**Distance to the site's neighbours, density of states near the Fermi level and change in volume per atom in a set of cadmium-doped crystals**

For 12 cadmium-doped crystals the calculated distance to the site's neighbours, density of states near the Fermi level and change in volume per atom are given below. The calculations used PBEsol and were run in VASP 6.6.1.

```
crystal    crystal structure                                                                defect  mean distance to neighbours (Å)  DOS within 0.4 eV of the Fermi level (states/eV per atom)  change in volume (%)
Mg2Sc               P6_3/mmc                                            Cd-doped, cell of 24 atoms                           3.1709                                                        1.0                -0.794
CaNi2            cubic Laves                                            Cd-doped, cell of 24 atoms                           2.9021                                                        0.8                -1.598
AuPd                    R-3m  Cd-doped, +0.8% biaxial strain in the (0001) plane, cell of 32 atoms                           2.8236                                                        0.6                -0.084
Li                      R-3m                                            Cd-doped, cell of 48 atoms                           2.9653                                                        0.4                -1.357
AlInAs2                P-3m1                                            Cd-doped, cell of 36 atoms                           2.7631                                                        0.4                 0.973
Li3Mg3Ag2               Amm2                                            Cd-doped, cell of 32 atoms                           2.9508                                                        0.4                 0.226
In2Ag3Sn              P4/mmm                                            Cd-doped, cell of 24 atoms                           3.0083                                                        0.3                -0.615
Sb                      R-3m                                            Cd-doped, cell of 32 atoms                           3.0593                                                        0.3                -0.827
Li2GaAu                F-43m                                            Cd-doped, cell of 32 atoms                           2.7671                                                        0.3                 1.825
NaCu2            cubic Laves                                            Cd-doped, cell of 24 atoms                           2.6433                                                        0.3                 3.320
AlMoB                   Cmcm                                            Cd-doped, cell of 30 atoms                           2.4748                                                        0.2                 1.567
GaBi             zinc blende                                            Cd-doped, cell of 32 atoms                           2.8245                                                        0.1                 0.372
```

Broadly, a larger change in volume per atom comes with a smaller distance to the site's neighbours in this table, although the pattern is not strict. For Cd-doped Mg2Sc and Cd-doped CaNi2 the order is different: Cd-doped Mg2Sc has the larger change in volume per atom (-0.794 % versus -1.598 %), while its distance to the site's neighbours (3.1709 Å) is larger than that of Cd-doped CaNi2 (2.9021 Å). Of all entries, Cd-doped Mg2Sc shows the largest distance to the site's neighbours (3.1709 Å) and Cd-doped AlMoB the smallest (2.4748 Å).